**Point defects in crystals that contain zinc: maximum shift of a host atom, defect formation energy and maximum gap near the Fermi level**

The table below lists the maximum shift of a host atom, defect formation energy and maximum gap near the Fermi level of 13 point defects in crystals that contain zinc, all calculated with PBEsol in the unnamed plane-wave code.

| crystal | crystal structure | defect | max. shift of a host atom (Å) | defect formation energy (eV) | max. gap near the Fermi level (eV) |
|---|---|---|---|---|---|
| Mg2ZnO3 | P-3m1 | Mg-on-Zn antisite, cell of 48 atoms | 0.02 | -2.85 | 3.08 |
| Zn2Cd2SeS3 | P3m1 | Cd-on-Zn antisite (site 3 of 4), cell of 48 atoms | 0.16 | 0.19 | 0.79 |
| MgZnSi2N4 | Pc | Zn-on-Mg antisite, cell of 32 atoms | 0.04 | 1.56 | 3.41 |
| ZnGa2S4 | I-4 | S interstitial, cell of 36 atoms | 1.21 | 1.91 | 1.81 |
| ZnCdTe2 | P-4m2 | Te vacancy, cell of 31 atoms | 0.85 | 2.41 | 1.32 |
| Zn5Te2S3 | C2 | Te vacancy, cell of 39 atoms | 0.90 | 2.94 | 1.74 |
| Zn5CdTeSe5 | Cm | Zn vacancy (site 3 of 5), cell of 35 atoms | 0.26 | 2.97 | 1.07 |
| Zn5CdTe6 | Cm | Te vacancy (site 1 of 6), cell of 23 atoms | 1.22 | 3.04 | 1.11 |
| MgZn4Se4S | R3m | Se vacancy (site 3 of 4), cell of 29 atoms | 0.68 | 3.53 | 1.56 |
| ZnS | R3m | S interstitial, cell of 31 atoms | 1.28 | 3.92 | 1.28 |
| CaZn5O6 | P3m1 | O vacancy (site 2 of 6), cell of 35 atoms | 0.33 | 3.95 | 0.86 |
| MgZnSn2O6 | R3 | Zn-on-Sn antisite (site 2 of 2), cell of 40 atoms | 0.09 | 4.29 | 1.73 |
| MgZnO2 | Pmc2_1 | Mg vacancy, cell of 31 atoms | 0.47 | 8.33 | 2.07 |

Of all the entries, the Cd-on-Zn antisite in Zn2Cd2SeS3 has the smallest maximum gap near the Fermi level (0.79 eV), while the Zn-on-Mg antisite in MgZnSi2N4 has the largest (3.41 eV). Maximum gap near the Fermi level and maximum shift of a host atom don't seem to be connected in any obvious way here. Compare the Te vacancy in Zn5Te2S3 and the Zn-on-Sn antisite in MgZnSn2O6. Their maximum gap near the Fermi level is almost equal, 1.74 eV and 1.73 eV, while the maximum shift of a host atom is 0.90 Å for the Te vacancy in Zn5Te2S3 and 0.09 Å for the Zn-on-Sn antisite in MgZnSn2O6.